This table gives the density of states near the Fermi level and mean nearest-neighbour distance for 9 films that contain vanadium. The values come from calculations with PBE, done in the unnamed plane-wave code.

```
crystal,crystal structure,film,DOS within 0.2 eV of the Fermi level (states/eV per atom),mean nearest-neighbour distance (Å)
TiVO4(100),I-4m2,7.5 Å,0.3,1.830
VMoN2(10-10),P6_3/mmc,7.3 Å,0.5,2.047
TaVC2(11-20),R-3m,7.7 Å,0.6,2.059
HfVN2(001),Pmmn,15.3 Å,0.5,2.133
Ta5V2N7(11-20),–,"10 Å, V at the surface",0.3,2.136
VNi3(100),I4/mmm,7.1 Å,1.3,2.421
Nb2VSn(010),Ama2,11.0 Å,1.2,2.595
VAl3(100),I4/mmm,7.5 Å,0.8,2.653
VSn2(010),Fddd,9.5 Å,0.8,2.653
```

Most crystals with a larger mean nearest-neighbour distance also have a higher density of states near the Fermi level. The rule is not strict. The tendency fails for VAl3(100) and VNi3(100). Of the two, VAl3(100) has the larger mean nearest-neighbour distance, with 2.653 Å against 2.421 Å. But the density of states near the Fermi level of VAl3(100) is lower: 0.8 states/eV per atom against 1.3 states/eV per atom.